### Data on formation energy, elastic constant C13, mean nearest-neighbour distance and transverse speed of sound for crystals of space group P4/mmm that contain ruthenium

For 11 crystals of space group P4/mmm that contain ruthenium, the formation energy, elastic constant C13, mean nearest-neighbour distance and transverse speed of sound were calculated with PET-OMat-S using UPET 0.3.1 and are given below.

| crystal | formation energy (eV/atom) | C13 (GPa) | mean nearest-neighbour distance (Å) | transverse speed of sound (km/s) |
|---|---|---|---|---|
| Hf2NiRu | −0.58 | 135.67 | 2.774 | 2.12 |
| Ti2TaAlRu4 | −0.72 | 122.34 | 2.674 | 3.34 |
| NbCo2Ru | −0.13 | 160.15 | 2.639 | 3.40 |
| Nb4Co4NiRu | −0.05 | 158.23 | 2.613 | 2.39 |
| Ni3PtRu4 | 0.14 | 199.86 | 2.596 | 3.02 |
| Al6CoPtRu4 | −0.71 | 133.33 | 2.570 | 3.35 |
| Al2CoRu | −0.61 | 133.90 | 2.531 | 3.81 |
| Al3Ni2Ru | −0.67 | 116.89 | 2.527 | 3.70 |
| Al5Co4Ru | −0.61 | 126.71 | 2.489 | 4.02 |
| VNi2RuSi8 | −0.24 | 122.08 | 2.379 | 3.66 |
| VRuN2 | −0.12 | 208.47 | 2.086 | 2.97 |

Ni3PtRu4 has the highest formation energy in the table at 0.14 eV/atom, while Ti2TaAlRu4 has the lowest at −0.72 eV/atom. A higher formation energy mostly goes with a higher elastic constant C13. VNi2RuSi8 departs from this trend: its formation energy of −0.24 eV/atom exceeds the −0.71 eV/atom of Al6CoPtRu4, yet its elastic constant C13 of 122.08 GPa is lower than the 133.33 GPa of Al6CoPtRu4. Likewise, Al3Ni2Ru combines a higher formation energy than Ti2TaAlRu4 (−0.67 eV/atom vs. −0.72 eV/atom) with a lower elastic constant C13 (116.89 GPa vs. 122.34 GPa). A mean formation energy of −0.66 eV/atom is found for the 5 crystals that contain aluminium, against −0.16 eV/atom for all others.